**Comparing mean nearest-neighbour distance, density, minimum direct gap and effective electron mass in crystals that contain gallium**

We calculated the mean nearest-neighbour distance, density, minimum direct gap and effective electron mass of 8 crystals that contain gallium with PBE, using SIESTA 5.4.2. The results are shown in the table below.

```
crystal	structure	mean nearest-neighbour distance (Å)	density (g/cm³)	minimum direct gap (eV)	electron mass (mₑ)
AlGaO3	Pmn2_1	1.76	3.46	2.29	0.38
Ga2PCl	Pmn2_1	2.46	3.89	0.72	0.41
Al3Ga4As4P3	R3m	2.43	3.92	1.01	0.10
AlGa2N3	Cc	1.93	5.03	2.35	0.20
AlGaInN3	Cm	1.97	5.48	1.23	0.15
LuAl2GaO6	Cm	1.85	5.65	3.03	0.34
AlGaIn2N4	Cm	2.00	5.82	0.75	0.10
LuAlGa2O6	Cm	1.88	6.08	2.43	0.30
```

Of all the crystals in the table, Ga2PCl has the largest mean nearest-neighbour distance, at 2.46 Å, and AlGaO3 has the smallest mean nearest-neighbour distance, at 1.76 Å. Comparing any two crystals in the table, the one with the larger minimum direct gap will usually have the smaller mean nearest-neighbour distance. This is a general pattern rather than a rule without exceptions. We can see an exception when we compare LuAlGa2O6 with AlGaO3. LuAlGa2O6 has the larger minimum direct gap (2.43 eV against 2.29 eV), and yet its mean nearest-neighbour distance of 1.88 Å is larger than the 1.76 Å of AlGaO3.